For 11 crystals of space group R3, degree of spin polarisation near the Fermi level and density were computed using PBEsol in VASP, and the results are collected below.

```
crystal     degree of spin polarisation (%)  density (g/cm³)
FeNiBi2O6                              96.9              9.2
TiRu2BiO6                              57.8              8.0
LaScRuBiO6                             95.7              7.8
Al2RuBiO6                              92.6              7.3
MnFe2BiO6                              88.3              6.9
Sc2RuBiO6                              95.2              6.7
Fe3SbO6                                20.7              6.0
Cr2AlCuSe6                             51.9              5.8
ZnCuSi2O6                              99.9              5.2
Li2V2Te3O3                             56.5              5.2
Ti2MnCuO6                              95.3              5.1
```

Plotted against each other, density and degree of spin polarisation near the Fermi level show no clear pattern for these crystals.